# Computed band gaps for a set of crystals of space group P2_1

The entries of the following table give the band gaps of 8 crystals of space group P2_1, as computed with HSE06 in VASP 6.6.1. Before these calculations, the structures were relaxed with a different method, PBEsol. The mean atomic mass given in the table is not a calculated result but follows directly from the chemical formula.

| crystal | band gap (eV) | mean atomic mass (u) |
|---|---|---|
| ZrNbNO3 | 3.740 | 41.0 |
| Pd2SiGe | 0.000 | 78.4 |
| ZrHfO4 | 5.751 | 55.6 |
| NbAlO4 | 4.067 | 30.6 |
| TiNbNO3 | 3.402 | 33.8 |
| AlPO4 | 7.291 | 20.3 |
| Pt2Bi3P | 0.000 | 174.7 |
| HfNbNO3 | 3.803 | 55.6 |

The band gap increases monotonically along TiNbNO3 3.402 eV, ZrNbNO3 3.740 eV, HfNbNO3 3.803 eV, in which one element is replaced by the next heavier member of its group. In these crystals, a larger band gap generally goes along with a lower mean atomic mass. A counterexample is provided by ZrHfO4, whose band gap of 5.751 eV is larger than the 3.402 eV of TiNbNO3, while its mean atomic mass of 55.6 u is higher than that of TiNbNO3, which is 33.8 u.